The table below gives the density and band gap of 6 crystals that contain tellurium, calculated with PBE in VASP 6.6.1.

\begin{tabular}{lrrr}
\hline
crystal & structure & density (g/cm³) & band gap (eV) \\
\hline
HgTe & P-43m & 9.4 & 0.00 \\
WTe & zinc blende & 9.1 & 0.00 \\
Y2Te & I4/mmm & 5.8 & 0.00 \\
MgCd5Te6 & P3m1 & 5.2 & 0.79 \\
Mg5CdTe6 & P-4m2 & 4.0 & 1.89 \\
Be3TeO2 & P4mm & 3.8 & 0.87 \\
\hline
\end{tabular}

Crystals with a higher density tend to have a smaller band gap. The trend does not hold for Mg5CdTe6 and Be3TeO2. Although Mg5CdTe6 has a higher density (4.0 g/cm³ versus 3.8 g/cm³), its band gap is larger, at 1.89 eV compared with 0.87 eV.